## Computed effective electron mass and minimum direct gap for a set of crystals that contain tellurium

This section turns to 11 crystals that contain tellurium, whose effective electron mass and minimum direct gap were computed with LDA as implemented in VASP and are listed in the table that follows. Before these calculations were carried out, the crystal structures had been relaxed with a different method, r2SCAN. Whereas the other quantities were calculated, the mean atomic mass is obtained directly from the formula of each crystal.

```
crystal             electron mass (mₑ)  minimum direct gap (eV)  mean atomic mass (u)
Zn4Te2SeS (P3m1)                 0.080                    0.307                    78
Cd8Te7Se (Pmm2)                  0.035                    0.330                   117
Cd5Te4Se (I-4m2)                 0.035                    0.347                   115
BeCd4Te3Se2 (Cm)                 0.066                    0.434                   100
Zn2AlAuTe4 (I-42m)               0.054                    0.583                   108
MgZn2Te2Se (Cm)                  0.110                    0.795                    82
Zn2AlAgTe4 (I-42m)               0.081                    0.901                    97
NaLiY2Te4 (Cm)                   0.411                    0.968                    90
ScCuTe2 (I-42d)                  1.207                    1.141                    91
YCuTe2 (I-42d)                   0.940                    1.274                   102
Mg8Te7Se (Pmm2)                  0.175                    2.020                    73
```

- On the whole, crystals with a larger effective electron mass also tend to have a larger minimum direct gap, although the tendency is not without exceptions.
- Zn4Te2SeS runs against this tendency: its effective electron mass of 0.080 mₑ is larger than that of Cd5Te4Se (0.035 mₑ), yet its minimum direct gap, 0.307 eV, is smaller than the 0.347 eV found for Cd5Te4Se.
- Taken as a group, the 6 crystals that contain selenium show a mean effective electron mass of 0.084 mₑ, compared with 0.539 mₑ for the others.